**Films that contain rhodium and their work function and density of states near the Fermi level**

The table below lists 9 films that contain rhodium with their work function and density of states near the Fermi level. All values were calculated with PBEsol in CP2K 2026.2.

| crystal | crystal structure | film | work function (eV) | DOS within 0.2 eV of the Fermi level (states/eV per atom) |
|---|---|---|---|---|
| PdRh(10-11) | R-3m | 4.7 Å | 5.25 | 1.9 |
| Rh2Sn(100) | Pnma | 5.5 Å | 4.21 | 1.3 |
| Rh2Ru3(111) | – | 11 Å, Rh at the surface | 4.95 | 1.3 |
| FeRh(110) | CsCl type | 6.3 Å | 4.97 | 0.8 |
| Al3CoRhRu(010) | Amm2 | 8.3 Å | 5.00 | 0.7 |
| NbRh(101) | – | 11 Å, Nb at the surface | 4.56 | 0.7 |
| RhPb(10-10) | P6/mmm | 11.4 Å | 4.21 | 0.6 |
| Al4CoRh2Ru(110) | P4mm | 10.4 Å | 5.04 | 0.6 |
| Al4CuRh(001) | – | 13 Å, Rh at the surface | 4.60 | 0.4 |

Knowing the density of states near the Fermi level of one of these crystals tells you little about its work function. Averaged over the 3 crystals that contain aluminium, the density of states near the Fermi level is 0.6 states/eV per atom, compared with 1.1 states/eV per atom for the rest.